### Mean nearest-neighbour distance and density across crystals that contain nitrogen

The table below collects the mean nearest-neighbour distance and density for 17 crystals that contain nitrogen, computed with PET-OMAD-S in UPET. One column doesn't come from the calculations at all. The mean atomic mass follows directly from each formula.

| crystal | mean atomic mass (u) | mean nearest-neighbour distance (Å) | density (g/cm³) |
|---|---|---|---|
| CaCN2 (I-42d) | 20.03 | 1.503 | 1.76 |
| BeSiN2 (P3m1) | 16.28 | 1.723 | 3.21 |
| MgZn2Si3N6 (P31m) | 26.95 | 1.782 | 4.23 |
| Sc4AlInBN7 (Cm) | 30.75 | 1.960 | 4.74 |
| AlGa2N3 (Cm) | 34.74 | 1.917 | 5.21 |
| ScAlGaN3 (C2/c) | 30.61 | 2.066 | 5.24 |
| Ga3PN2 (P3m1) | 44.69 | 2.030 | 5.33 |
| AlSnBrN2 (I-4m2) | 50.72 | 2.032 | 5.42 |
| Ge3Sn3N8 (Pm) | 49.01 | 1.893 | 5.66 |
| In3AsPN (Cm) | 77.39 | 2.315 | 5.73 |
| Cu2IN (I-4m2) | 67.00 | 2.028 | 5.76 |
| AlGaIn2N4 (Aem2) | 47.80 | 1.965 | 6.09 |
| AlIn3N4 (Cm) | 53.43 | 2.023 | 6.28 |
| Y3ScIn2N6 (Pmmm) | 52.11 | 2.346 | 6.51 |
| YSc2In3N6 (P4mm) | 50.61 | 2.263 | 6.76 |
| In4As3N (Cmmm) | 87.26 | 2.614 | 7.20 |
| Nb2Mo2CN3 (P3m1) | 53.97 | 2.164 | 8.63 |

As a rough rule in this table, a higher density goes along with a larger mean nearest-neighbour distance, with some exceptions. One exception is AlGaIn2N4 against ScAlGaN3: AlGaIn2N4 has the higher density (6.09 g/cm³ against 5.24 g/cm³), yet its mean nearest-neighbour distance is smaller, 1.965 Å against 2.066 Å.